**Worked example: formation energy, band gap on the k-point mesh and net spin moment per atom outside the frozen 4f shells of crystals of space group Pnma**

Using VASP at the PBE+U level, we computed the formation energy, band gap on the k-point mesh and net spin moment per atom outside the frozen 4f shells of 8 crystals of space group Pnma. The table collects these results. Zero stands for any gap under 0.1 eV.

| crystal | formation energy (eV/atom) | gap on the k-point mesh (eV) | net moment per atom, without frozen 4f (μB) |
|---|---|---|---|
| EuDy2S4 | −2.409 | 1.29 | 1.000 |
| NdEuCuS3 | −1.900 | 0.85 | 1.167 |
| PrEuCuS3 | −1.899 | 0.83 | 1.167 |
| GdErSe3 | −2.116 | 0.38 | 0.000 |
| NdEuZn2Rh2 | −0.509 | 0.00 | 1.174 |
| Gd2TmRu | −0.252 | 0.00 | 3.675 |
| Gd2ErNi | −0.208 | 0.00 | 3.806 |
| EuHoReB2 | 0.088 | 0.00 | 0.000 |

Compare the band gap on the k-point mesh with the formation energy: where the first is larger, the second is usually lower. Compare NdEuCuS3 with GdErSe3. Although NdEuCuS3 has the larger band gap on the k-point mesh of the two (0.85 eV against 0.38 eV), its formation energy of −1.900 eV/atom is higher than the −2.116 eV/atom of GdErSe3. Averaged over the 3 crystals that contain sulfur, the band gap on the k-point mesh is 0.99 eV. For the remaining crystals the average is 0.08 eV. Not all of these crystals need be possible to make. The calculations do not settle that question, and some entries exist only on paper.